# Defect formation energy and outward shift of the neighbours of oxygen vacancies in crystals that contain oxygen

Below are the defect formation energy and outward shift of the neighbours of 12 oxygen vacancies in crystals that contain oxygen. They were calculated with MACE, using MACE-MPA-0.

| crystal | crystal structure | defect | defect formation energy (eV) | mean outward shift of neighbours (Å) |
|---|---|---|---|---|
| MgZn2O3 | P3m1 | O vacancy (site 5 of 6), cell of 35 atoms | 4.28 | -0.2 |
| MgZn4O5 | R3m | O vacancy (site 3 of 5), cell of 29 atoms | 4.29 | -0.2 |
| In4AsPO10 | P1 | O vacancy (site 6 of 10), cell of 31 atoms | 4.49 | -0.2 |
| Sc2AsPO8 | I-4m2 | O vacancy (next to 1 P), cell of 47 atoms | 4.52 | -0.1 |
| AlGaIn2O6 | P-6m2 | O vacancy (next to 1 Al), cell of 29 atoms | 5.03 | 0.2 |
| BaTiO3 | P4mm | O vacancy (next to 2 Ti), −1% biaxial strain in the (001) plane, cell of 29 atoms | 5.28 | 0.1 |
| Al4SnO8 | C2/m | O vacancy (next to 1 Al), cell of 25 atoms | 5.43 | 0.0 |
| TaInSi2O8 | I-4m2 | O vacancy (2-fold site), cell of 35 atoms | 5.70 | -0.2 |
| Si2GeO6 | C2 | O vacancy (site 2 of 3), cell of 35 atoms | 5.93 | -0.3 |
| Li6BrClO2 | P4/mmm | O vacancy, cell of 29 atoms | 6.19 | 0.2 |
| YScTa2O8 | P2 | O vacancy (next to 1 Ta), cell of 23 atoms | 6.43 | 0.1 |
| Al2SiO5 | Pnma | O vacancy (next to 1 Si), cell of 31 atoms | 6.79 | -0.2 |

The highest defect formation energy was found for the O vacancy in Al2SiO5, at 6.79 eV. The lowest defect formation energy belonged to the O vacancy in MgZn2O3, at 4.28 eV. Comparing outward shift of the neighbours with defect formation energy for these crystals gave no clear tendency in either direction. The 3 crystals that contain silicon had a mean defect formation energy of 6.14 eV, the others one of 5.10 eV. All defects were treated as neutral. Their energies referred to atoms exchanged with the pure elements.